### Results for point defects in crystals that contain zinc: maximum gap near the Fermi level and defect formation energy

Below you will find maximum gap near the Fermi level and defect formation energy of 20 point defects in crystals that contain zinc. The numbers come from PBEsol calculations run in Quantum ESPRESSO 7.5.

| crystal | crystal structure | defect | max. gap near the Fermi level (eV) | defect formation energy (eV) |
|---|---|---|---|---|
| Zn2SiO4 | I-42d | O vacancy, cell of 27 atoms | 2.8 | 5.007 |
| MgZn2BeS4 | R3m | Zn vacancy (site 1 of 2), cell of 31 atoms | 2.7 | 4.112 |
| Mg2ZnCdS4 | R3m | S vacancy (next to 3 Mg and 1 Zn), cell of 31 atoms | 1.4 | 3.916 |
| Zn4CdSe5 | R3m | Se vacancy (site 4 of 5), cell of 29 atoms | 1.0 | 3.584 |
| ZnSnO3 | R32 | O vacancy (site 1 of 2), cell of 39 atoms | 1.6 | 3.293 |
| Zn4Cd2Te3Se3 | P3m1 | Te vacancy (site 1 of 3), cell of 35 atoms | 0.5 | 3.094 |
| Zn6Te5Se | P3m1 | Te vacancy (site 1 of 5), cell of 35 atoms | 0.6 | 3.067 |
| ZnCdHgSe3 | Imm2 | Cd vacancy, cell of 29 atoms | 0.3 | 2.857 |
| HfZn4SiO8 | I-4 | Zn interstitial, cell of 29 atoms | 1.4 | 2.703 |
| MgZn2O3 | Imm2 | Zn-on-Mg antisite, +1% biaxial strain in the (100) plane, cell of 30 atoms | 1.2 | 2.365 |
| Zn2GeSnO6 | R3 | Sn-on-Zn antisite (site 2 of 2), cell of 40 atoms | 1.1 | 2.238 |
| Zn4CdTe4Se | R3m | Zn vacancy (site 1 of 4), cell of 29 atoms | 0.4 | 2.206 |
| ZnS | Imm2 | S vacancy, +0.75% biaxial strain in the (110) plane, cell of 31 atoms | 2.2 | 2.165 |
| MgZnGe2O6 | R3 | Ge-on-Zn antisite, cell of 40 atoms | 1.7 | 2.095 |
| Zn5Cd5Te8S2 | Cm | Cd vacancy (site 4 of 5), cell of 39 atoms | 0.3 | 1.992 |
| Zn3HgSeS3 | P3m1 | Se interstitial, cell of 33 atoms | 1.0 | 1.814 |
| ZnCdSiO4 | I2_12_12_1 | Si-on-Cd antisite, cell of 28 atoms | 1.2 | 0.653 |
| Zn2CdHgS4 | P3m1 | Cd-on-Zn antisite (site 1 of 2), +2.4% biaxial strain in the (0001) plane, cell of 32 atoms | 0.7 | 0.175 |
| MgZn3O4 | P3m1 | Li interstitial, cell of 33 atoms | 1.1 | 0.160 |
| MgZnO2 | P3m1 | Mg-on-Zn antisite, cell of 36 atoms | 1.9 | −2.398 |

We could not find any clear link between defect formation energy and maximum gap near the Fermi level in these results. The Zn vacancy in Zn4CdTe4Se and the S vacancy in ZnS have nearly the same defect formation energy (2.206 eV and 2.165 eV), but their values for maximum gap near the Fermi level differ clearly: 0.4 eV against 2.2 eV. All defects here are neutral. Energies refer to atoms exchanged with the pure elements.